## Calculated density, Fermi velocity and bulk modulus of crystals of space group Pm-3m

Below are 6 crystals of space group Pm-3m with their density, Fermi velocity and bulk modulus, as calculated using CP2K with LDA.

```
crystal  density (g/cm³)  mean Fermi velocity (×10⁵ m/s)  bulk modulus (GPa)
Bi                10.584                            17.5               54.99
Se                 6.143                            16.6               87.11
Te                 6.748                            16.3               59.14
Ge                 6.533                            14.6               80.92
Sn                 7.305                            13.8               56.69
Si                 2.993                            13.4              108.98
```

The ranking by density is the exact reverse of the ranking by bulk modulus. At the top of the density range sits Bi with 10.584 g/cm³. At the bottom is Si with 2.993 g/cm³.